We calculate the minimum optical phonon frequency and density of 9 crystals of space group Fm-3m with PBE, using VASP, and collect the values in the table below.

```
crystal,min. optical phonon at Γ (cm⁻¹),density (g/cm³)
GaPb2BiO6,-176.9,9.4
SrTi2PbO6,-159.6,6.5
Sr2ZnWO6,-139.3,6.6
Sr2TiSnO6,-130.1,5.6
Rb2KScH6,-110.6,2.2
FeSn2H6,-59.7,5.3
Cs2InCuBr6,-58.8,4.7
Sr3Cd,28.3,3.7
Cs2NaInF6,67.9,4.6
```

The table shows a general tendency for the density to decrease as the minimum optical phonon frequency increases, although not in every case. Cs2InCuBr6 and Rb2KScH6 go against this tendency: Cs2InCuBr6 has the higher minimum optical phonon frequency (-58.8 cm⁻¹ against -110.6 cm⁻¹), yet its density is higher (4.7 g/cm³ against 2.2 g/cm³). The table lists imaginary phonon frequencies as negative numbers. Any negative value therefore marks a structure that is not stable in this form.